# Band gap and surface energy across films that contain tellurium

We ran PBEsol calculations in GPAW on 16 films that contain tellurium, and the table shows the resulting band gap and surface energy.

| crystal | crystal structure | film | band gap (eV) | surface energy (J/m²) |
|---|---|---|---|---|
| NaBiTe2(11-20) | R3m | 7.9 Å | 0.96 | 0.17 |
| CdSnPbTe3(11-20) | P3m1 | 4.4 Å | 0.80 | 0.20 |
| NaInTe2(101) | I4/mcm | 5.4 Å | 1.22 | 0.21 |
| Cd3TeSeS(010) | Cm | 4.3 Å | 2.00 | 0.27 |
| GeSnTe2(110) | P4/mmm | 9.1 Å | 0.00 | 0.28 |
| ZnInAgTe3(010) | Cm | 8.9 Å | 1.18 | 0.28 |
| ZnTe(10-10) | wurtzite | 7.4 Å | 1.78 | 0.29 |
| Sb4Te3S3(010) | Cm | 6.1 Å | 0.00 | 0.32 |
| RbMnTe2(100) | I-4m2 | 4.3 Å | 0.00 | 0.36 |
| Ge3SnTe2Se2(010) | Cm | 10.3 Å | 0.49 | 0.37 |
| Ge4Sn2Te3Se3(010) | Cm | 6.3 Å | 0.50 | 0.41 |
| Pd3PtTe4(10-10) | P-3m1 | 3.6 Å | 0.00 | 0.46 |
| Pb4TeSe2S(100) | C2/m | 21.3 Å | 0.49 | 0.48 |
| NiTe2(10-10) | CdI2 type | 6.6 Å | 0.00 | 0.53 |
| VCuTeO(100) | P4/nmm | 5.4 Å | 0.00 | 0.62 |
| FeTe(11-20) | NiAs type | 6.0 Å | 0.00 | 0.96 |

The surface energy ranges from 0.17 J/m² for NaBiTe2(11-20) up to 0.96 J/m² for FeTe(11-20). Sorting the table by band gap shows the surface energy mostly falling, so crystals with a larger band gap usually have a lower surface energy. One exception to this is Ge4Sn2Te3Se3(010), which has a larger band gap than GeSnTe2(110) (0.50 eV against 0.00 eV), yet its surface energy of 0.41 J/m² is higher than the 0.28 J/m² of GeSnTe2(110). Likewise, Pb4TeSe2S(100) has a larger band gap than Sb4Te3S3(010), with 0.49 eV against 0.00 eV, and still its surface energy of 0.48 J/m² is higher than the 0.32 J/m² found for Sb4Te3S3(010).